### Crystals of space group R-3m: elastic constant C44, band gap and transverse speed of sound

The elastic constant C44, band gap and transverse speed of sound of 8 crystals of space group R-3m were calculated with WC. The program was SIESTA 5.4.2. The results are in the table. The mean atomic mass was worked out from the formula. It is not a result of the calculations.

| crystal | C44 (GPa) | mean atomic mass (u) | band gap (eV) | transverse speed of sound (km/s) |
|---|---|---|---|---|
| NiO | 99.7 | 37.35 | 0.81 | 3.3 |
| LiYS2 | 27.3 | 39.99 | 1.72 | 3.2 |
| NaYS2 | 26.2 | 44.00 | 2.11 | 3.1 |
| KYS2 | 28.6 | 48.03 | 2.14 | 3.1 |
| BaPbF6 | 16.0 | 57.31 | 2.42 | 1.9 |
| RbYS2 | 28.1 | 59.62 | 2.12 | 2.8 |
| LiSbSe2 | 31.4 | 71.66 | 0.55 | 2.4 |
| LuTeF | 10.6 | 107.19 | 0.21 | 1.7 |

The transverse speed of sound ranges from 1.7 km/s for LuTeF to 3.3 km/s for NiO. There is a trend. A higher transverse speed of sound tends to go with a lower mean atomic mass.

The trend fails for RbYS2 and BaPbF6. Their transverse speed of sound values are 2.8 km/s and 1.9 km/s. Their mean atomic mass values are 59.62 u and 57.31 u. The mean atomic mass of RbYS2 is higher, although its transverse speed of sound is higher. Now group the crystals. Those that contain sulfur number 4. Their transverse speed of sound averages 3.0 km/s, against 2.3 km/s for the others.